### Calculated band gap and effective electron mass of crystals of space group Cm

We calculated the band gap and effective electron mass for 9 crystals of space group Cm with optB88-vdW in CP2K 2026.2, and the results are listed below. Keep in mind that the structures were first relaxed with r2SCAN, and only then were the values calculated with another method. The mean atomic mass only depends on which atoms are in the formula, so it is not part of the calculated results.

```
crystal	band gap (eV)	electron mass (mₑ)	mean atomic mass (u)
K2TaNbO6	2.177	0.604	45
GaIn4BN6	0.606	0.086	52
AlGaIn4N6	0.645	0.083	53
Al5GaAs6	1.514	0.121	55
ScGaIn4N6	0.902	0.142	55
YGaIn4N6	0.632	0.104	58
Zn2Cd3Se2S3	0.935	0.102	72
Al5GaSb6	0.895	0.097	78
Cd2Bi2S4IBr	1.762	0.326	98
```

Crystals with a larger effective electron mass mostly have a larger band gap as well. The trend is not followed by YGaIn4N6 and Al5GaSb6. The effective electron mass of YGaIn4N6 is larger (0.104 mₑ, against 0.097 mₑ for Al5GaSb6), while the band gap of YGaIn4N6, at 0.632 eV, is smaller than the 0.895 eV of Al5GaSb6. The 4 crystals that contain indium have a mean band gap of 0.696 eV. For the others, the mean is 1.457 eV. The band gap runs from 0.606 eV for GaIn4BN6 up to 2.177 eV for K2TaNbO6.